Point defects in crystals that contain zinc compared by maximum gap near the Fermi level, change in volume per atom and maximum atomic spin moment

The table lists the maximum gap near the Fermi level, change in volume per atom and maximum atomic spin moment of 7 point defects in crystals that contain zinc, calculated with PBE in VASP 6.6.1.

| crystal | crystal structure | defect | max. gap near the Fermi level (eV) | change in volume (%) | max. spin moment of an atom (μB) |
|---|---|---|---|---|---|
| MgZn2CdO4 | Pm | 12.5% Cu | 0.234 | −0.133 | 0.58 |
| Mg5ZnO6 | P2/m | Cu-doped, cell of 48 atoms | 2.153 | −0.100 | 0.59 |
| MgZn3O4 | Amm2 | Mn-doped, cell of 32 atoms | 0.574 | 0.551 | 4.33 |
| MgZn2O3 | P3m1 | 8.33% N | 0.981 | 0.832 | 0.45 |
| Mg3ZnO4 | P3m1 | Au-doped, cell of 32 atoms | 1.014 | 1.980 | 0.35 |
| MgZnO2 | P3m1 | 16.7% Ag | 0.349 | 2.372 | 0.48 |
| ZnCO3 | R-3c | Sb-doped, cell of 30 atoms | 2.386 | 8.149 | 0.38 |

The change in volume per atom peaks at 8.149 % for Sb-doped ZnCO3 and bottoms out at −0.133 % for MgZn2CdO4 with 12.5% Cu. Crystals with a larger change in volume per atom mostly have a smaller maximum atomic spin moment. Compare Mn-doped MgZn3O4 with MgZn2CdO4 with 12.5% Cu: Mn-doped MgZn3O4 has the larger change in volume per atom (0.551 % versus −0.133 %) but the larger maximum atomic spin moment (4.33 μB versus 0.58 μB).